Using PET-OMat-S as implemented in UPET, the Young's modulus and bulk modulus were calculated for 19 crystals of four elements. The results are shown below. The mean atomic mass is taken from the formula, not computed in the calculations.

```
crystal,Young's modulus (GPa),bulk modulus (GPa),mean atomic mass (u)
CaMgAsBr (Pmm2),17.97,23.39,55
GaIn2TlSb4 (Pm),45.54,36.88,124
MnCuRh2F12 (P-1),53.40,29.05,35
AlGaIn2Sb4 (P1),55.24,40.13,102
Ga3InBSb5 (R3m),63.05,47.30,94
InCoAgSb (Pmn2_1),64.64,66.18,101
Ba2CuAuAs2 (P-6m2),72.51,51.86,114
Ga2In4As5N (C2),75.71,58.34,82
GaCu4Ag2Sn (Amm2),77.92,96.87,82
Co2NiCu4Ir (P4/mmm),121.74,180.15,78
ZrHfAs3Se (P4mm),148.96,110.20,96
Ti3VAl6Ni2 (P2/m),151.13,127.64,39
Fe2SbAsS2 (P2_1),237.20,152.84,62
HfIrRu2O8 (C2/m),238.04,231.10,58
MnFeCoNi (Pmm2),242.08,120.34,57
NbAlCN (P4/mmm),321.35,243.67,36
HfMoCN (Pm),328.87,254.82,75
HfTiVN3 (P3m1),345.39,237.85,53
HfMoCN (R3m),380.13,271.14,75
```

As a rule, the bulk modulus and the Young's modulus rise together here, although the rule need not hold for every pair. A case that runs against it is Co2NiCu4Ir, whose bulk modulus of 180.15 GPa exceeds the 120.34 GPa of MnFeCoNi, while its Young's modulus of 121.74 GPa is lower than the value for MnFeCoNi, 242.08 GPa.

The highest bulk modulus in the table is that of HfMoCN (R3m), at 271.14 GPa. At the other end stands CaMgAsBr, with 23.39 GPa. Splitting the table helps: the 3 crystals that contain carbon average 256.54 GPa in bulk modulus, while the others average 100.63 GPa.